Crystals that contain antimony: formation energy, longitudinal speed of sound and Poisson's ratio

For 17 crystals that contain antimony, the formation energy, longitudinal speed of sound and Poisson's ratio were calculated with PET-OMat-S using UPET 0.3.1 and are given below.

```
crystal                formation energy (eV/atom)  longitudinal speed of sound (km/s)  Poisson's ratio
GaIn2BSb4 (R3m)                             0.194                                3.63           0.3024
GaBSbAs (Pmm2)                              0.178                                4.82           0.2686
In2AuSb3 (Cc)                              -0.003                                2.65           0.4529
In2AuSb3 (Cm)                              -0.008                                2.74           0.4388
Cu3SbTe4 (I-42m)                           -0.072                                3.40           0.3694
AlIn6Sb4P3 (R3m)                           -0.121                                3.86           0.2865
Ga3InSb4 (I-42m)                           -0.124                                3.72           0.2569
MgSiSbAs (I2_12_12_1)                      -0.138                                4.56           0.3015
MgSiSbAs (P-4)                             -0.143                                4.41           0.3026
AlSb (wurtzite)                            -0.143                                4.55           0.2505
Al2Ga2Sb3As (R3m)                          -0.193                                4.42           0.2475
Ga3SbAs2 (Imm2)                            -0.252                                4.40           0.2310
Cd3Pt3SnSb (Pm)                            -0.271                                2.90           0.3776
Al6Sb3As2P (Pm)                            -0.296                                5.24           0.2621
PtSb (NiAs type)                           -0.416                                3.49           0.4057
Sr2CaMgCu4Sb4 (C2/m)                       -0.538                                3.72           0.2777
Ba2Mg4PbSb3 (P-4m2)                        -0.551                                3.15           0.3485
```

No clear relation between the formation energy and the Poisson's ratio is apparent in this table.